We computed band gaps with HSE06@PBE in GPAW for 18 crystals that contain aluminium, and the table gives the results. The geometries come from an earlier relaxation with PBEsol. The mean atomic mass in the table is not a calculated result: it follows directly from the chemical formula.

| crystal | structure | band gap (eV) | mean atomic mass (u) |
|---|---|---|---|
| Al2SiO5 | C2/c | 7.8 | 20.26 |
| Al5Sb3AsP | Cm | 1.4 | 60.61 |
| Al2Ga2As3P | Cm | 1.8 | 56.14 |
| AlGa2In5P8 | Pm | 1.7 | 61.77 |
| BaZrAl2O6 | R32 | 5.0 | 37.85 |
| Al2GaP3 | Cc | 2.3 | 36.10 |
| Al3GaSb4 | Cm | 1.3 | 79.71 |
| Al2GaSbP2 | Imm2 | 1.5 | 51.23 |
| AlPO4 | P3_221 | 7.6 | 20.33 |
| YAl3Ga2N6 | P3m1 | 3.3 | 32.78 |
| YAl4InN6 | Cm | 3.3 | 32.97 |
| Al5In2AsP6 | Cm | 2.2 | 44.67 |
| AlBiO4 | P3_121 | 2.8 | 49.99 |
| Al2In6SbAsP6 | Cm | 1.2 | 70.34 |
| Al3InN4 | Pmn2_1 | 3.2 | 31.47 |
| LiAlC | P6_3/mmc | 2.7 | 15.31 |
| Al3GaP4 | P-43m | 2.3 | 34.32 |
| Al2In2SbAs3 | Amm2 | 0.9 | 78.77 |

- Of all entries, Al2SiO5 has the largest band gap, at 7.8 eV, and Al2In2SbAs3 the smallest, at 0.9 eV.
- There is a clear tendency in the table for a higher mean atomic mass to come with a smaller band gap.
- The tendency does not hold for BaZrAl2O6 compared with LiAlC. Although the mean atomic mass of BaZrAl2O6 is higher, at 37.85 u against 15.31 u, its band gap of 5.0 eV is larger than the 2.7 eV of LiAlC.
- A mean band gap of 5.8 eV holds for the 4 crystals that contain oxygen, while the rest average 2.1 eV.